Table of elastic constant C33, transverse speed of sound, longitudinal speed of sound and mean nearest-neighbour distance for crystals of space group R3m

We calculated the elastic constant C33, transverse speed of sound, longitudinal speed of sound and mean nearest-neighbour distance of 7 crystals of space group R3m with PBEsol, using the unnamed plane-wave code, and collected the results in the table below.

```
crystal,C33 (GPa),transverse speed of sound (km/s),longitudinal speed of sound (km/s),mean nearest-neighbour distance (Å)
In4CdSb4S,79,1.881,3.555,2.73
In5Sb4As,83,1.928,3.587,2.76
AlIn3Sb3As,89,2.044,3.783,2.64
Ga5Sb3P2,127,2.661,4.603,2.47
GaAlAs2,144,3.027,5.287,2.45
AgAuSn,153,1.266,3.103,2.83
VWC2,320,2.483,5.907,1.96
```

The largest mean nearest-neighbour distance in the table belongs to AgAuSn (2.83 Å), and the smallest to VWC2 (1.96 Å). As a rule of thumb for this table, the higher the longitudinal speed of sound, the smaller the mean nearest-neighbour distance, although the trend is not strict. One exception is In5Sb4As compared with In4CdSb4S: In5Sb4As has the higher longitudinal speed of sound of the two (3.587 km/s against 3.555 km/s), yet its mean nearest-neighbour distance is larger (2.76 Å against 2.73 Å).